Each of the 10 crystals of space group I-42d that contain sulfur below was calculated with PET-OMAD-S in UPET 0.3.1, and the table gives the resulting volume per atom and lattice parameter c.

```
crystal  volume per atom (Å³)   c (Å)
KGaS2                    24.8   8.376
RbInS2                   29.7   8.759
ZnBeS2                   16.5  10.073
LiAlS2                   19.5  10.202
AlAgS2                   20.7  10.459
CdZnS2                   21.8  11.067
LiInS2                   22.4  11.144
InAgS2                   23.9  11.319
InAuS2                   23.7  11.421
CuBiS2                   23.5  11.548
```

Of the crystals in the table, CuBiS2 has the largest lattice parameter c, 11.548 Å, and KGaS2 the smallest, 8.376 Å. The volumes per atom do not follow the lattice parameters c in any clear way in these data.